Using LDA in CP2K, the ionisation energy and electron affinity were calculated for 8 sheets that contain oxygen, and the results are tabulated below. Each structure had first been relaxed with rev-vdW-DF2.

\begin{tabular}{lrrr}
\hline
crystal & form & ionisation energy (eV) & electron affinity (eV) \\
\hline
V2NiO6 & 2 layers & 6.518 & 5.92 \\
NiH2O2 & 3 layers & 2.236 & 1.30 \\
V2PbO6 & 2 layers & 7.818 & 5.88 \\
PbSeO3 & single layer & 6.252 & 2.67 \\
AgPb4ClO4 & single layer & 5.525 & 2.97 \\
MoO3 & single layer & 8.724 & 7.17 \\
Tl4O3 & single layer & 4.884 & 3.88 \\
TiGeO3 & single layer & 5.800 & 4.02 \\
\hline
\end{tabular}

The highest ionisation energy belongs to MoO3 and the lowest ionisation energy to NiH2O2. The ionisation energy and the electron affinity broadly move together: crystals with a higher ionisation energy generally have a larger electron affinity. Compare PbSeO3 with Tl4O3: the ionisation energy is 6.252 eV against 4.884 eV, so higher for PbSeO3, while the electron affinity of PbSeO3 is smaller, 2.67 eV against 3.88 eV.